This table holds calculated effective hole mass and effective electron mass for 6 crystals that contain selenium. The method is rVV10, and the program is VASP. Structure relaxation was done separately, with PBE+D3(BJ).

```
crystal      structure  hole mass (mₑ)  electron mass (mₑ)
In2SeS             R3m           0.126                0.08
Ga2In2Se3S        P3m1           0.123                0.08
GaInSeS         P6_3mc           0.191                0.10
AlGaIn2Se3S       P3m1           0.197                0.11
MoTeSe             R3m           1.064                0.49
MoSe2              R3m           0.882                0.55
```

Crystals with a larger effective electron mass mostly have a larger effective hole mass too. MoTeSe and MoSe2 are one counterexample. The effective electron mass of MoSe2 (0.55 mₑ) is larger than that of MoTeSe (0.49 mₑ), but the effective hole mass of MoSe2 (0.882 mₑ) is smaller than that of MoTeSe (1.064 mₑ).